### Crystals that contain arsenic compared by density and transverse speed of sound

Below are 10 crystals that contain arsenic with their density and transverse speed of sound, as calculated using UPET 0.3.1 with PET-OMat-S.

| crystal | structure | density (g/cm³) | transverse speed of sound (km/s) |
|---|---|---|---|
| CuAg2HgAs2S6 | P1 | 5.1 | 1.7 |
| NaAsSe2 | R-3m | 4.5 | 2.3 |
| Ga3InAs2N2 | Pm | 5.7 | 2.7 |
| NbMoAs4 | P2/m | 7.6 | 3.2 |
| Al4HgAs4Se | R3m | 4.6 | 2.7 |
| Al6Sb3As2P | Pmm2 | 3.7 | 3.0 |
| FeAs4 | C2/c | 6.4 | 3.1 |
| Al8As5P3 | Amm2 | 3.2 | 3.6 |
| ZnAg2HgAs2S6 | P1 | 5.0 | 1.8 |
| Al2Ga4As5N | Pm | 4.7 | 2.9 |

There is no evident trend linking density to transverse speed of sound in the data below.